**Crystals that contain iodine and their effective hole mass and Poisson's ratio**

Here we look at 8 crystals that contain iodine. For each one, PBE calculations in SIESTA gave the effective hole mass and Poisson's ratio shown in the table.

| crystal | hole mass (mₑ) | Poisson's ratio |
|---|---|---|
| LiI (rock salt) | 0.8 | 0.23 |
| Cs4ICl3 (Im-3m) | 0.9 | 0.29 |
| Cs4InTl3I8 (P-3m1) | 1.9 | 0.34 |
| Cs4IBr3 (Im-3m) | 1.0 | 0.28 |
| Cs4I3Cl (Im-3m) | 0.9 | 0.28 |
| Cs4I3Br (Im-3m) | 0.9 | 0.27 |
| KNa3I4 (Pm-3m) | 0.9 | 0.29 |
| KTlI2 (P-3m1) | 1.1 | 0.35 |

Where the Poisson's ratio is higher, the effective hole mass is usually larger too. Not every pair follows this. For Cs4ICl3 and Cs4IBr3 the Poisson's ratio is 0.29 and 0.28, and the effective hole mass is 0.9 mₑ and 1.0 mₑ, so Cs4ICl3 has the higher Poisson's ratio but the smaller effective hole mass. The largest effective hole mass in the table belongs to Cs4InTl3I8 (1.9 mₑ), the smallest to LiI (0.8 mₑ).